Calculated values of maximum atomic spin moment and gap between filled and empty levels are given below for 12 point defects in crystals that contain silicon. All were obtained with r2SCAN in VASP. Prior to these calculations, the structures had been relaxed with PBE.

| crystal | crystal structure | defect | max. spin moment of an atom (μB) | gap between filled and empty levels (eV) |
|---|---|---|---|---|
| TiPtSi | half-Heusler | Ti-on-Pt antisite, cell of 24 atoms | 1.333 | 0.0 |
| Si3N4 | P31c | N vacancy (site 2 of 4), cell of 27 atoms | 0.113 | 0.0 |
| HfSiC2 | R3m | Hf vacancy, cell of 27 atoms | 0.404 | 0.0 |
| Si2Sn | P3m1 | Sn vacancy (site 2 of 2), cell of 23 atoms | 0.000 | 0.0 |
| ZrHfSi2O8 | I-4m2 | Al-doped, cell of 36 atoms | 0.105 | 0.0 |
| Si2GeN4 | Pm | Si vacancy (site 1 of 4), cell of 27 atoms | 0.695 | 0.0 |
| Si5GeN8 | Pm | Si vacancy (site 5 of 5), cell of 27 atoms | 0.730 | 0.0 |
| Y2Si2O7 | C2/m | 16.7% Ga | 0.365 | 0.2 |
| SiSnC2 | P3m1 | 16.7% Bi | 0.410 | 0.4 |
| Si3SnO8 | P2/m | 6.25% N | 0.592 | 1.1 |
| TiSi2O6 | C2 | 16.7% P | 0.372 | 1.2 |
| LuYSi2O7 | C2 | 14.3% N | 0.558 | 1.4 |

The maximum atomic spin moment and the gap between filled and empty levels do not appear to be related in any clear way here. A similar maximum atomic spin moment does not imply a similar gap between filled and empty levels: Y2Si2O7 with 16.7% Ga and TiSi2O6 with 16.7% P, with 0.365 μB and 0.372 μB, have a gap between filled and empty levels of 0.2 eV and 1.2 eV, respectively.